The degree of spin polarisation near the Fermi level and formation energy of crystals that contain magnesium

Here are the degree of spin polarisation near the Fermi level and formation energy I calculated for 9 crystals that contain magnesium, using PBEsol as implemented in GPAW 26.7.0.

\begin{tabular}{lrr}
\hline
crystal & degree of spin polarisation (\%) & formation energy (eV/atom) \\
\hline
Mg3Fe3As4 (P-43m) & 36.46 & -0.100 \\
CeMg4Ag2Pt (R-3m) & 63.29 & -0.223 \\
CeLuMgGe2 (Cmmm) & 62.26 & -0.693 \\
MgCo3O4 (P3m1) & 73.84 & -1.074 \\
MgCuO2 (Pmc2\_1) & 90.85 & -1.454 \\
MgCuO2 (Pmn2\_1) & 50.40 & -1.473 \\
BaMgIrO4 (I4mm) & 40.87 & -1.615 \\
MgFeO2 (R-3m) & 100.00 & -1.803 \\
Mg2ZnCuO4 (P4mm) & 39.29 & -1.821 \\
\hline
\end{tabular}

No crystal in the table has a degree of spin polarisation near the Fermi level above that of MgFeO2, which is 100.00 %, or below that of Mg3Fe3As4, which is 36.46 %. Sorting the table by formation energy does not bring the degree of spin polarisation near the Fermi level into any recognisable order. For MgFeO2 and Mg2ZnCuO4 the formation energy is nearly the same, -1.803 eV/atom against -1.821 eV/atom, whereas the degree of spin polarisation near the Fermi level differs markedly, 100.00 % against 39.29 %.